### Lattice parameter c and mean nearest-neighbour distance for a set of crystals of space group I-42m that contain selenium

The table below lists the lattice parameter c and mean nearest-neighbour distance of 11 crystals of space group I-42m that contain selenium, as calculated with PBEsol in CP2K 2026.2.

```
crystal     c (Å)  mean nearest-neighbour distance (Å)
Rb3NbSe4    13.55                                 2.78
In2CdSe4    11.81                                 2.63
Zr3TiSe8    13.35                                 2.58
ZrHf2TiSe8  13.38                                 2.57
AlCd2AgSe4  11.66                                 2.51
AlCd2AuSe4  11.79                                 2.51
LiAlCd2Se4  11.48                                 2.49
CdCu2SnSe4  11.53                                 2.47
Cu2HgSnSe4  11.55                                 2.47
CdCu2GeSe4  11.14                                 2.44
ZnCu2GeSe4  11.21                                 2.41
```

The lattice parameter c and the mean nearest-neighbour distance rise together in most cases, though not in every pair of crystals. ZrHf2TiSe8 departs from this tendency. Its lattice parameter c is larger than that of In2CdSe4 (13.38 Å against 11.81 Å), yet its mean nearest-neighbour distance is smaller (2.57 Å against 2.63 Å). Rb3NbSe4 stands at the upper end of the range, with a mean nearest-neighbour distance of 2.78 Å, and ZnCu2GeSe4 at the lower end, with 2.41 Å.